This table lists the work function, surface energy and mean nearest-neighbour distance of 8 films that contain oxygen, as calculated with PBEsol in Quantum ESPRESSO.

| crystal | crystal structure | film | work function (eV) | surface energy (J/m²) | mean nearest-neighbour distance (Å) |
|---|---|---|---|---|---|
| Na2LiSbO4(11-20) | P-6m2 | 5.4 Å | 4.1 | 0.373 | 1.940 |
| CuO(101) | P4_2/mmc | 5.0 Å | 5.6 | 0.607 | 1.836 |
| Ca4SbAsO(100) | I4mm | 6.8 Å | 3.4 | 0.952 | 2.542 |
| KLaNb2O6(100) | I-42m | 8.5 Å | 3.0 | 1.258 | 2.072 |
| TiRuO4(100) | P-42_1m | 7.0 Å | 6.3 | 1.381 | 1.863 |
| TaWO4(100) | Cmmm | 7.0 Å | 5.0 | 1.487 | 1.957 |
| TiIrO4(010) | P2_1/c | 4.8 Å | 6.2 | 1.503 | 1.868 |
| IrO2(100) | rutile | 9.0 Å | 6.3 | 2.273 | 1.946 |

Crystals with a larger mean nearest-neighbour distance mostly have a smaller work function. IrO2(100) and CuO(101) go against this tendency. The mean nearest-neighbour distance of IrO2(100) is larger (1.946 Å against 1.836 Å), but its work function is larger (6.3 eV against 5.6 eV).